## Results for crystals of space group P-43m: Poisson's ratio and estimated Vickers hardness

Calculations with MACE-MPA-0, carried out in MACE 0.3.16, gave the Poisson's ratio and estimated Vickers hardness of 15 crystals of space group P-43m shown in the table. Unlike the other columns, the mean atomic mass was derived from the chemical formula rather than from the calculations.

```json
[
  {"crystal": "SiC7", "Poisson's ratio": 0.193, "estimated Vickers hardness (GPa)": 31.32, "mean atomic mass (u)": 14.0},
  {"crystal": "B4PN3", "Poisson's ratio": 0.299, "estimated Vickers hardness (GPa)": 15.52, "mean atomic mass (u)": 14.5},
  {"crystal": "Al4PN3", "Poisson's ratio": 0.299, "estimated Vickers hardness (GPa)": 10.71, "mean atomic mass (u)": 22.6},
  {"crystal": "AlIn3N4", "Poisson's ratio": 0.309, "estimated Vickers hardness (GPa)": 8.81, "mean atomic mass (u)": 53.4},
  {"crystal": "Si7Ge", "Poisson's ratio": 0.261, "estimated Vickers hardness (GPa)": 7.17, "mean atomic mass (u)": 33.7},
  {"crystal": "Si5Ge3", "Poisson's ratio": 0.260, "estimated Vickers hardness (GPa)": 6.68, "mean atomic mass (u)": 44.8},
  {"crystal": "Si3Ge5", "Poisson's ratio": 0.261, "estimated Vickers hardness (GPa)": 6.55, "mean atomic mass (u)": 55.9},
  {"crystal": "Ga3InP4", "Poisson's ratio": 0.280, "estimated Vickers hardness (GPa)": 6.08, "mean atomic mass (u)": 56.0},
  {"crystal": "GeSn4C3", "Poisson's ratio": 0.333, "estimated Vickers hardness (GPa)": 5.78, "mean atomic mass (u)": 72.9},
  {"crystal": "Al4SbAs3", "Poisson's ratio": 0.311, "estimated Vickers hardness (GPa)": 4.60, "mean atomic mass (u)": 56.8},
  {"crystal": "Ga4SbAs3", "Poisson's ratio": 0.280, "estimated Vickers hardness (GPa)": 4.18, "mean atomic mass (u)": 78.2},
  {"crystal": "In4SbP3", "Poisson's ratio": 0.325, "estimated Vickers hardness (GPa)": 3.51, "mean atomic mass (u)": 84.2},
  {"crystal": "Si3Sn5", "Poisson's ratio": 0.349, "estimated Vickers hardness (GPa)": 2.99, "mean atomic mass (u)": 84.7},
  {"crystal": "GaIn3Sb4", "Poisson's ratio": 0.307, "estimated Vickers hardness (GPa)": 2.88, "mean atomic mass (u)": 112.7},
  {"crystal": "In4SbAs3", "Poisson's ratio": 0.327, "estimated Vickers hardness (GPa)": 2.81, "mean atomic mass (u)": 100.7}
]
```

- The mean atomic mass tended to be higher where the Poisson's ratio was higher, with some exceptions.
- The trend was broken by GeSn4C3 and GaIn3Sb4: although the Poisson's ratio was higher for GeSn4C3 (0.333) than for GaIn3Sb4 (0.307), the mean atomic mass of GeSn4C3 was lower, at 72.9 u against 112.7 u.
- Of the crystals in the table, Si3Sn5 had the highest Poisson's ratio (0.349) and SiC7 the lowest Poisson's ratio (0.193).
- The 5 crystals that contain silicon had a mean Poisson's ratio of 0.265, compared with 0.307 for the remainder.